### Titanium vacancies: defect formation energy and outward shift of the neighbours

Listed here are 8 titanium vacancies with their defect formation energy and outward shift of the neighbours, all calculated with r2SCAN+rVV10 using the unnamed plane-wave code.

```json
[
  {"crystal": "Ti3O", "crystal structure": "P-31c", "defect": "Ti vacancy, cell of 47 atoms", "defect formation energy (eV)": 3.1, "mean outward shift of neighbours (Å)": 0.1},
  {"crystal": "ZrTiN2", "crystal structure": "P4/mmm", "defect": "Ti vacancy, cell of 31 atoms", "defect formation energy (eV)": 2.7, "mean outward shift of neighbours (Å)": 0.1},
  {"crystal": "TiO2", "crystal structure": "Fd-3m", "defect": "Ti vacancy, cell of 23 atoms", "defect formation energy (eV)": 9.0, "mean outward shift of neighbours (Å)": 0.0},
  {"crystal": "BaTi2PbO6", "crystal structure": "Imm2", "defect": "Ti vacancy, cell of 29 atoms", "defect formation energy (eV)": 13.7, "mean outward shift of neighbours (Å)": 0.2},
  {"crystal": "TiSnS4", "crystal structure": "P-3m1", "defect": "Ti vacancy, cell of 23 atoms", "defect formation energy (eV)": 5.9, "mean outward shift of neighbours (Å)": 0.1},
  {"crystal": "TiCrC2", "crystal structure": "R-3m", "defect": "Ti vacancy, cell of 27 atoms", "defect formation energy (eV)": 5.6, "mean outward shift of neighbours (Å)": 0.0},
  {"crystal": "Ba2ZrTiO6", "crystal structure": "Fm-3m", "defect": "Ti vacancy, cell of 39 atoms", "defect formation energy (eV)": 16.7, "mean outward shift of neighbours (Å)": 0.1},
  {"crystal": "TiCoSb", "crystal structure": "half-Heusler", "defect": "Ti vacancy, cell of 23 atoms", "defect formation energy (eV)": 3.9, "mean outward shift of neighbours (Å)": 0.0}
]
```

The defect formation energy ranges from 2.7 eV for the Ti vacancy in ZrTiN2 to 16.7 eV for the Ti vacancy in Ba2ZrTiO6. Judged from this table, outward shift of the neighbours and defect formation energy are not related in any obvious manner.

All defects are taken to be neutral, with energies referred to exchange of atoms with the pure elements.